I calculated the band gaps of 12 crystals of space group R3 that contain phosphorus with r2SCAN, using VASP 6.6.1, and the values are collected in the table below. Before these calculations I had relaxed the crystal structures with PBE. The column with the mean atomic mass is taken from the formula, not from the calculations.

```
crystal   mean atomic mass (u)  band gap (eV)
TaWMoP3                  92.28          0.000
Cr2BiPO6                 43.99          1.120
KNaP2O6                  22.00          5.057
Li2NbPO6                 23.38          3.525
Ga6AsP5                  54.01          1.511
TaMnMoP3                 70.79          0.000
TaNbMoP3                 77.12          0.000
In6AsP5                  76.56          0.759
MnFeP2O6                 26.87          1.385
InB2P3                   38.23          0.690
Na3PH6O7                 12.82          5.208
FeNi2PO6                 30.02          0.000
```

I averaged the band gap separately: 2.716 eV for the 6 crystals that contain oxygen, and 0.493 eV for the rest. As far as I can see, mean atomic mass tends to drop as band gap rises in this set.

I'd point out In6AsP5 and FeNi2PO6 as a counterexample. In6AsP5 has a band gap of 0.759 eV and FeNi2PO6 one of 0.000 eV, while their mean atomic masses are 76.56 u and 30.02 u, so the mean atomic mass of In6AsP5 is higher. Ga6AsP5 is another exception: its band gap is larger than that of InB2P3 (1.511 eV against 0.690 eV), yet its mean atomic mass is higher (54.01 u against 38.23 u).